The table lists the band gap and formation energy of 10 crystals of space group P4/mmm, calculated with vdW-DF-C09 in SIESTA. The mean atomic masses are determined by the formulas, not by the calculations.

```
crystal    band gap (eV)  formation energy (eV/atom)  mean atomic mass (u)
NaScTi2O6            1.4                      −3.106                 25.97
Mg2HfTiO6            0.9                      −2.926                 37.10
SrTi2SnO6            1.6                      −3.077                 39.81
SrZr2SnO6            2.8                      −3.131                 48.48
CoCu3                0.0                       0.184                 62.39
SrHf2SnO6            2.9                      −3.207                 65.93
Ba2ZrPbO6            1.1                      −2.806                 66.91
La2SnPbO6            0.0                      −2.031                 69.97
Ti5Ir3               0.0                      −0.786                102.00
InNiAu2              0.0                      −0.049                141.86
```

The members of the series SrTi2SnO6 1.6 eV, SrZr2SnO6 2.8 eV, SrHf2SnO6 2.9 eV differ in a single element, taken from successive periods of one group. The band gap grows from each member to the next. With some exceptions, the crystals with larger band gaps are those with lower formation energies. SrTi2SnO6 and NaScTi2O6 run against this tendency. Although the band gap of SrTi2SnO6 is larger, 1.6 eV as against 1.4 eV, its formation energy (−3.077 eV/atom) is higher than that of NaScTi2O6 (−3.106 eV/atom). Averaged over the 3 crystals that contain strontium, the band gap is 2.4 eV, compared with 0.5 eV for the rest.